Volume per atom, maximum zone-centre phonon frequency without LO shift and effective electron mass of crystals of two elements

Each row holds one of 7 crystals of two elements, together with its volume per atom, maximum zone-centre phonon frequency without LO shift and effective electron mass. The values come from r2SCAN+D3(BJ) calculations run in VASP.

| crystal | volume per atom (Å³) | max. phonon at Γ, no LO shift (cm⁻¹) | electron mass (mₑ) |
|---|---|---|---|
| PtO2 (CdI2 type) | 11.50 | 574.55 | 0.88 |
| BeBr2 (Ibam) | 26.40 | 598.17 | 0.55 |
| BeI2 (Ibam) | 34.47 | 499.51 | 0.88 |
| SiSe2 (Ibam) | 27.99 | 507.76 | 0.67 |
| AgCl (rock salt) | 20.78 | 128.61 | 0.28 |
| SbI3 (P6_3) | 43.54 | 175.60 | 0.49 |
| HgBr2 (Cmc2_1) | 32.23 | 234.62 | 0.40 |

Sorting by effective electron mass brings out a trend: the maximum zone-centre phonon frequency without LO shift is mostly higher where the effective electron mass is larger, even if not in every case. Not every pair follows this. BeI2 has a larger effective electron mass than BeBr2, 0.88 mₑ against 0.55 mₑ, yet its maximum zone-centre phonon frequency without LO shift is lower: 499.51 cm⁻¹ against 598.17 cm⁻¹.